**Crystals that contain oxygen: volume per atom and band gap**

Listed below are 9 crystals that contain oxygen with their volume per atom and band gap, as obtained from vdW-DF-C09 calculations in SIESTA.

| crystal | structure | volume per atom (Å³) | band gap (eV) |
|---|---|---|---|
| ZnO | P4_2/mnm | 12.25 | 0.93 |
| MoSnO5 | P2_1/m | 12.32 | 2.07 |
| MgZn2O3 | I-4m2 | 11.96 | 1.53 |
| GeSnO4 | I-4m2 | 12.68 | 0.64 |
| Sr2CuS2O | Immm | 19.85 | 0.00 |
| Mg2ZnO3 | Pmmm | 9.59 | 2.42 |
| KTaO3 | R3m | 12.70 | 2.03 |
| TiNbPb2O6 | P4/mmm | 12.76 | 0.00 |
| HfO2 | P4_2/nmc | 10.95 | 4.59 |

The volume per atom and the band gap largely run in opposite directions: the larger the band gap, the smaller the volume per atom in most cases. One deviation is found for MoSnO5 and MgZn2O3. The band gap is 2.07 eV for MoSnO5 and 1.53 eV for MgZn2O3, while the volume per atom is 12.32 Å³ and 11.96 Å³, so the volume per atom of MoSnO5 is larger despite its larger band gap.